The table lists the formation energy and density of 7 crystals that contain rhenium, calculated with PBEsol in VASP.

| crystal | structure | formation energy (eV/atom) | density (g/cm³) |
|---|---|---|---|
| Li12ReMoN8 | P-4m2 | -0.7401 | 3.7 |
| MnReS4 | P2/m | -0.5588 | 7.1 |
| TaReWP3 | Cm | -0.5690 | 12.3 |
| ReWP2 | Pmm2 | -0.3229 | 12.7 |
| AlRe2B2 | Cmmm | -0.2359 | 13.2 |
| Ru3Re | P6_3/mmc | -0.0824 | 15.0 |
| NbReW | Cmme | -0.0562 | 16.2 |

Across the table, the density ranged from 3.7 g/cm³ for Li12ReMoN8 to 16.2 g/cm³ for NbReW. The formation energy mostly rose with the density across the table. Against this, TaReWP3 had a higher density than MnReS4 (12.3 g/cm³ and 7.1 g/cm³), while its formation energy was lower (-0.5690 eV/atom and -0.5588 eV/atom).